# Exercise: comparing ionisation energy, band gap and electron affinity across films with (100) faces that contain selenium

Here are 10 films with (100) faces that contain selenium together with their ionisation energy, band gap and electron affinity. These values are calculated, not measured: the method is LDA, and the program is CP2K 2026.2. A relaxation with PBE provided the crystal structures for these calculations.

```
crystal           crystal structure    film  ionisation energy (eV)  band gap (eV)  electron affinity (eV)
Sc2GeTe3Se(100)                Imm2   8.7 Å                     5.0          0.517                   4.521
Ga2SeS2(100)                   Imm2   3.7 Å                     6.1          2.308                   3.748
K2CdSiSe4(100)                  I-4   3.8 Å                     5.2          1.444                   3.755
Sn4PbSe5(100)                I4/mmm   8.6 Å                     4.9          0.765                   4.098
Na3AsSe4(100)               P-42_1c  18.6 Å                     5.6          0.544                   5.025
Sc4Se2SO3(100)                   C2   4.4 Å                     5.6          1.583                   3.974
Zn4CdSe5(100)                 I-4m2   4.1 Å                     5.8          2.123                   3.689
In2SeS(100)                  Pmn2_1   8.2 Å                     5.8          1.157                   4.628
GaInTeSe(100)                    C2   8.4 Å                     5.1          0.880                   4.222
Zn3Cd2TeSe4(100)               Imm2   6.3 Å                     5.6          1.405                   4.173
```

Here the two properties run against each other: where the electron affinity is larger, the band gap is usually smaller. An exception appears with In2SeS(100) and Sn4PbSe5(100). Although In2SeS(100) has the larger electron affinity (4.628 eV against 4.098 eV), its band gap of 1.157 eV is larger than the 0.765 eV of Sn4PbSe5(100). The electron affinity ranges from 3.689 eV for Zn4CdSe5(100) up to 5.025 eV for Na3AsSe4(100). Splitting the table helps here. The 3 crystals that contain cadmium average 3.872 eV in electron affinity, while the rest average 4.317 eV.